# Sheets that contain gallium: minimum direct gap, mean nearest-neighbour distance and energy above the bulk

This exercise uses 8 sheets that contain gallium. Their minimum direct gap, mean nearest-neighbour distance and energy above the bulk come from calculations with rev-vdW-DF2 in Quantum ESPRESSO.

```
crystal             form  minimum direct gap (eV)  mean nearest-neighbour distance (Å)  energy above the bulk (J/m²)
GaSe        single layer                    1.985                               2.4658                         0.245
Ga2In2SeS3  single layer                    1.913                               2.4092                         0.259
GaS             4 layers                    1.703                               2.3492                         0.269
GaIn3Se2S2  single layer                    1.658                               2.5135                         0.254
Ga5InTe6    single layer                    1.296                               2.5973                         0.267
GaInSeS         2 layers                    1.163                               2.5145                         0.272
GaIn5Se4S2      2 layers                    1.048                               2.5737                         0.265
GaBi2SbTe6  single layer                    0.670                               2.9279                         0.367
```

There is a trend. A larger minimum direct gap tends to go with a smaller mean nearest-neighbour distance. The trend has exceptions. One is GaSe. Its minimum direct gap is 1.985 eV, above the 1.703 eV of GaS. But its mean nearest-neighbour distance, 2.4658 Å, is larger than the 2.3492 Å of GaS. The minimum direct gap ranges from 0.670 eV for GaBi2SbTe6 to 1.985 eV for GaSe.